### Computed outward shift of the neighbours, density of states near the Fermi level and maximum atomic spin moment of point defects in crystals that contain iron

Covered here: 9 point defects in crystals that contain iron, each with its outward shift of the neighbours, density of states near the Fermi level and maximum atomic spin moment as calculated by PBE in the unnamed code.

<table>
<tr><th>crystal</th><th>crystal structure</th><th>defect</th><th>mean outward shift of neighbours (Å)</th><th>DOS within 0.4 eV of the Fermi level (states/eV per atom)</th><th>max. spin moment of an atom (μB)</th></tr>
<tr><td>La2FeCoSi2</td><td>P-4m2</td><td>Si-on-Fe antisite, cell of 24 atoms</td><td>0.115</td><td>0.677</td><td>0.1</td></tr>
<tr><td>Fe2WB3</td><td>Amm2</td><td>B vacancy (site 2 of 4), cell of 35 atoms</td><td>-0.029</td><td>0.616</td><td>1.7</td></tr>
<tr><td>FeCo</td><td>C2/m</td><td>Fe vacancy (next to 6 Co and 2 Fe), cell of 23 atoms</td><td>-0.036</td><td>0.812</td><td>2.7</td></tr>
<tr><td>Fe2Ni2CuAu</td><td>Pm</td><td>Au vacancy, cell of 35 atoms</td><td>-0.068</td><td>0.901</td><td>2.7</td></tr>
<tr><td>Fe7Co6Ni</td><td>P2/m</td><td>Co-on-Fe antisite (site 3 of 4), cell of 28 atoms</td><td>0.032</td><td>0.817</td><td>2.8</td></tr>
<tr><td>Fe5CoNi2Pd2</td><td>P2/m</td><td>Fe-on-Ni antisite, cell of 30 atoms</td><td>0.011</td><td>0.881</td><td>2.8</td></tr>
<tr><td>Fe2CoNi5</td><td>Pmmm</td><td>Fe-on-Co antisite, cell of 32 atoms</td><td>0.010</td><td>0.789</td><td>2.8</td></tr>
<tr><td>FePd</td><td>R-3m</td><td>Fe vacancy, cell of 31 atoms</td><td>0.001</td><td>1.000</td><td>3.0</td></tr>
<tr><td>MnFe7N2</td><td>P4/mmm</td><td>N vacancy, cell of 39 atoms</td><td>-0.099</td><td>1.017</td><td>3.6</td></tr>
</table>

Density of states near the Fermi level and maximum atomic spin moment tend to rise together here: where the density of states near the Fermi level is higher, the maximum atomic spin moment is usually larger too. The Au vacancy in Fe2Ni2CuAu and the Fe-on-Co antisite in Fe2CoNi5 run against this tendency: the Au vacancy in Fe2Ni2CuAu has the higher density of states near the Fermi level of the two (0.901 states/eV per atom against 0.789 states/eV per atom), yet its maximum atomic spin moment is smaller (2.7 μB against 2.8 μB). Values of maximum atomic spin moment range from 0.1 μB for the Si-on-Fe antisite in La2FeCoSi2 up to 3.6 μB for the N vacancy in MnFe7N2.